We calculate band gaps for 11 crystals that contain thallium with LDA, running PySCF 2.15.1, and list the results below. Before these calculations, another method, PBEsol, relaxes the crystal structures. We take the mean atomic mass from the formula, not from the calculations.

```
crystal           structure  mean atomic mass (u)  band gap (eV)
TlPbI2Br             P2_1/m                   149          1.524
TlAgI2               I4/mcm                   142          1.107
TlPbI3     cubic perovskite                   158          0.993
TlPbI2Br             P4/mmm                   149          0.859
InTlAg2I4              I422                   130          0.689
TlPbI2Br               Pmmm                   149          0.635
Al2TlAsC               P4mm                    69          0.000
TlCuO2             P6_3/mmc                    75          0.000
YTl3             Cu3Au type                   176          0.000
CaTl3            Cu3Au type                   163          0.000
LuTl3            Cu3Au type                   197          0.000
```

In this table the mean atomic mass and the band gap show no clear relation. For the 6 entries that contain iodine, the mean band gap comes to 0.968 eV. The other entries give 0.000 eV. The band gaps here come from LDA, which usually gives smaller gaps than measurement.